In this table, 14 crystals that contain tantalum appear with their Young's modulus, Poisson's ratio and bulk modulus. None of the numbers were measured. All were calculated with PET-OMAD-S in UPET.

```
crystal            Young's modulus (GPa)  Poisson's ratio  bulk modulus (GPa)
TaNb2Al2W3 (C2)                   230.50             0.30               196.0
Ta3V (Fm-3m)                       66.25             0.44               171.3
Zr2Ta2CN (P3m1)                   207.29             0.31               179.8
TaNbIr6 (P-6m2)                   441.97             0.28               328.2
Ta2CuRu (I4/mmm)                  157.80             0.38               215.9
TaNbSb2 (P1)                      170.03             0.30               140.3
Rb2TaNbO6 (Fm-3m)                 291.14             0.24               189.1
TaNbAs2 (Cm)                      156.59             0.33               156.1
TaNb4VN6 (Amm2)                   438.21             0.26               299.6
Zr2Ta3Si2C3 (R3m)                 167.53             0.35               183.4
TaV2B6 (R-3m)                     505.06             0.18               262.4
ZrTaGe2 (Pmmm)                    147.46             0.33               141.9
TiTa4Ru5 (P4/mmm)                 204.50             0.36               247.3
Ta3NbSiC3 (Immm)                  311.90             0.29               245.4
```

On the whole, Poisson's ratio and Young's modulus move in opposite directions: where the Poisson's ratio is higher, the Young's modulus tends to be lower. Against this tendency, TiTa4Ru5 has a higher Poisson's ratio than TaNbAs2 (0.36 against 0.33) but a higher Young's modulus (204.50 GPa against 156.59 GPa).